The table lists band gap, density and mean nearest-neighbour distance for 17 crystals that contain barium, calculated with r2SCAN in VASP. The mean atomic mass depends only on the formula of a crystal and is therefore not part of the calculated results.

\begin{tabular}{lrrrrr}
\hline
crystal & structure & mean atomic mass (u) & band gap (eV) & density (g/cm³) & mean nearest-neighbour distance (Å) \\
\hline
Ba2LaTlCu2O7 & Pmm2 & 66 & 0.00 & 7.33 & 2.17 \\
BaTa2Bi2O9 & I4/mmm & 76 & 2.59 & 9.15 & 2.12 \\
Ba2Bi & I4/mmm & 161 & 0.00 & 5.91 & 3.63 \\
BaGa2SnO6 & P4/mmm & 49 & 0.00 & 7.03 & 2.07 \\
BaSrSn & half-Heusler & 115 & 0.52 & 4.09 & 3.56 \\
BaGaBO4 & Pnma & 40 & 4.39 & 5.36 & 1.68 \\
Ba3SrBi2O9 & P-3m1 & 71 & 0.60 & 7.04 & 2.29 \\
BaSr2Hf4PbO12 & P4/mmm & 71 & 4.06 & 8.44 & 2.23 \\
Ba2LaNbCu2O8 & P4/mmm & 54 & 0.00 & 6.66 & 2.15 \\
Ba2HfNbO6 & R-3m & 64 & 0.00 & 7.56 & 2.23 \\
BaS2 & C2/c & 67 & 2.01 & 3.75 & 2.46 \\
BaCaLi2H6 & Fm-3m & 20 & 2.44 & 2.93 & 2.07 \\
BaCu2S2 & I4/mmm & 66 & 0.75 & 5.71 & 2.57 \\
Ba4ZrHfTi2O12 & I4/mmm & 55 & 2.22 & 6.68 & 2.18 \\
Ba2Ca2Zn3HgO8 & P4/mmm & 55 & 0.00 & 5.97 & 2.15 \\
BaWMoPbO8 & I-4 & 63 & 3.85 & 6.54 & 1.94 \\
Ba3AsPO8 & R3m & 50 & 5.20 & 5.40 & 1.86 \\
\hline
\end{tabular}

On the whole, mean atomic mass and mean nearest-neighbour distance rise together in this table: where the mean atomic mass is higher, the mean nearest-neighbour distance is mostly larger too. The tendency does not hold for BaTa2Bi2O9 and Ba2HfNbO6. Although the mean atomic mass of BaTa2Bi2O9 is higher (76 u compared with 64 u), its mean nearest-neighbour distance of 2.12 Å is smaller than the 2.23 Å of Ba2HfNbO6.

The same kind of deviation appears for BaSr2Hf4PbO12 and BaCu2S2. With 71 u, BaSr2Hf4PbO12 has the higher mean atomic mass of the two (against 66 u for BaCu2S2), and yet its mean nearest-neighbour distance of 2.23 Å is smaller than the value of 2.57 Å for BaCu2S2. The largest mean nearest-neighbour distance in the table belongs to Ba2Bi (3.63 Å), the smallest to BaGaBO4 (1.68 Å).